### Mean nearest-neighbour distance and work function of sheets that contain sulfur

For 9 sheets that contain sulfur, the following table gives the mean nearest-neighbour distance and work function as calculated with LDA in GPAW 26.7.0.

```
crystal                     form  mean nearest-neighbour distance (Å)  work function (eV)
ReMoS4              single layer                                2.362                 4.7
TaS2                    3 layers                                2.442                 6.2
NbSnS4              single layer                                2.466                 5.8
NbW2S6              single layer                                2.387                 6.0
VPtSn2S8            single layer                                2.366                 6.1
NbWTe2S2            single layer                                2.498                 5.2
NbMoS4              single layer                                2.394                 6.2
NbS2      turned 180°, S over Nb                                2.443                 6.3
VSnS4               single layer                                2.372                 6.0
```

Of all the crystals in the table, NbS2 has the largest work function at 6.3 eV, while ReMoS4 has the smallest work function at 4.7 eV. Sorting by work function leaves the mean nearest-neighbour distance scattered without a clear pattern.